## A comparison of formation energy and mean nearest-neighbour distance across crystals that contain carbon

This table summarizes calculated values of formation energy and mean nearest-neighbour distance for 14 crystals that contain carbon. Each value comes from LDA, as implemented in the unnamed plane-wave code.

| crystal | structure | formation energy (eV/atom) | mean nearest-neighbour distance (Å) |
|---|---|---|---|
| TaWCN | Pmn2_1 | -0.83 | 2.1711 |
| Nb6C5N | C2/m | -0.76 | 2.1811 |
| TiTa3C3 | R3m | -0.70 | 2.1412 |
| Hf3W3C5N | P31m | -0.40 | 2.2010 |
| VC | P6_3/mmc | -0.38 | 1.9631 |
| Ti3TaC4 | P-43m | -0.14 | 2.0230 |
| MoC | P6_3/mmc | 0.02 | 2.0448 |
| Ta2GeC | P3m1 | 0.22 | 2.1550 |
| Nb2Si3Sn2C3 | R3m | 0.37 | 2.1269 |
| HfSnPbC | Pmm2 | 0.39 | 2.3365 |
| TiSnPbC | Pmm2 | 0.41 | 2.2426 |
| Zn7CuC2 | P4/mmm | 0.61 | 2.1475 |
| VSnPbC | Pmm2 | 0.67 | 2.2073 |
| Ir4C | Pm-3m | 0.69 | 2.1679 |

The formation energy ranges from -0.83 eV/atom for TaWCN to 0.69 eV/atom for Ir4C. There is no evident connection here between the formation energy and the mean nearest-neighbour distance. The 3 crystals that contain nitrogen have a mean formation energy of -0.66 eV/atom, compared with 0.20 eV/atom for the rest.